We used VASP 6.6.1 with PBEsol to calculate the mean nearest-neighbour distance, net spin moment per atom and density of 14 crystals of two elements, and the table summarizes what came out. The column of mean atomic masses is derived from the formulas, not from the calculations.

| crystal | structure | mean nearest-neighbour distance (Å) | mean atomic mass (u) | net moment per atom (μB) | density (g/cm³) |
|---|---|---|---|---|---|
| CoIr3 | Cmmm | 2.654 | 158.9 | 0.000 | 19.841 |
| MnGa | CsCl type | 2.582 | 62.3 | 0.000 | 7.811 |
| NiCu | P4/nmm | 2.451 | 61.1 | 0.165 | 9.382 |
| AgIr | P4/mmm | 2.672 | 150.0 | 0.177 | 16.267 |
| Mn3Al | I4/mmm | 2.526 | 47.9 | 0.336 | 6.685 |
| Mn3Co5 | P3m1 | 2.396 | 57.4 | 0.468 | 9.435 |
| FeMo3 | Fm-3m | 2.646 | 85.9 | 0.489 | 10.006 |
| HfV | WC type | 2.839 | 114.7 | 0.547 | 10.752 |
| Ni4Pd | C2/m | 2.441 | 68.2 | 0.572 | 10.018 |
| MnAs | Pnma | 2.331 | 64.9 | 0.804 | 7.954 |
| Fe3Ni | I4/mmm | 2.433 | 56.6 | 0.887 | 9.115 |
| HfFe2 | cubic Laves | 2.570 | 96.7 | 1.011 | 11.865 |
| DyMg2 | P6_3/mmc | 3.222 | 70.4 | 1.584 | 4.615 |
| GdMg | CsCl type | 3.274 | 90.8 | 3.811 | 5.582 |

The mean nearest-neighbour distance is largest for GdMg (3.274 Å) and smallest for MnAs (2.331 Å). On the whole, crystals with a larger mean nearest-neighbour distance also tend to have a higher mean atomic mass, although the trend is not without exceptions. Mn3Al and MnAs go against this tendency: with a mean nearest-neighbour distance of 2.526 Å, Mn3Al exceeds MnAs (2.331 Å) in this respect, yet its mean atomic mass, 47.9 u, is lower than that of MnAs, 64.9 u.